# Change in volume per atom, maximum gap near the Fermi level and distance to the site's neighbours across point defects in crystals that contain arsenic

For 15 point defects in crystals that contain arsenic, the change in volume per atom, maximum gap near the Fermi level and distance to the site's neighbours were calculated with PBE using Quantum ESPRESSO, and the results are collected below.

| crystal | crystal structure | defect | change in volume (%) | max. gap near the Fermi level (eV) | mean distance to neighbours (Å) |
|---|---|---|---|---|---|
| FeAs2 | Pnnm | 25% P | -4.3 | 0.2 | 2.3125 |
| AlAs | zinc blende | C-doped, cell of 32 atoms | -4.2 | 1.3 | 2.0104 |
| Tl3AsO4 | P6_3 | Si-doped, cell of 32 atoms | -3.4 | 2.5 | 1.6549 |
| GaInAsP | R3m | 25% Zn | -3.4 | 0.3 | 2.4293 |
| Al5SbAs4 | R3m | S-doped, cell of 30 atoms | -0.2 | 0.2 | 2.5010 |
| Al5As4P | R3m | S-doped, cell of 40 atoms | -0.1 | 1.0 | 2.4845 |
| Al5GaAs3P3 | Cm | Se-doped, cell of 24 atoms | 0.3 | 1.2 | 2.5699 |
| Al2SbAs | R3m | Te-doped, cell of 28 atoms | 0.3 | 0.5 | 2.7365 |
| K2NiAs2 | C2/c | Cu-doped, cell of 30 atoms | 0.4 | 0.2 | 2.4884 |
| Ga2AsP | P-4m2 | 25% Si, +1% biaxial strain in the (001) plane | 0.6 | 0.4 | 2.4088 |
| Ga4As3P | P-43m | S-doped, cell of 32 atoms | 1.3 | 0.3 | 2.5150 |
| AsH4F | P6_3mc | O-doped, cell of 36 atoms | 1.5 | 2.9 | 0.9845 |
| Al4AsP3 | Amm2 | Pb-doped, cell of 32 atoms | 2.6 | 0.8 | 2.7136 |
| AlBAs2 | R3m | Si-doped, cell of 28 atoms | 3.3 | 0.3 | 2.4809 |
| LiAsF6 | R-3 | Sn-doped, cell of 32 atoms | 8.1 | 5.1 | 1.9864 |

The change in volume per atom ranges from -4.3 % for FeAs2 with 25% P up to 8.1 % for Sn-doped LiAsF6. Knowing the maximum gap near the Fermi level of a crystal in this table tells you little about its change in volume per atom.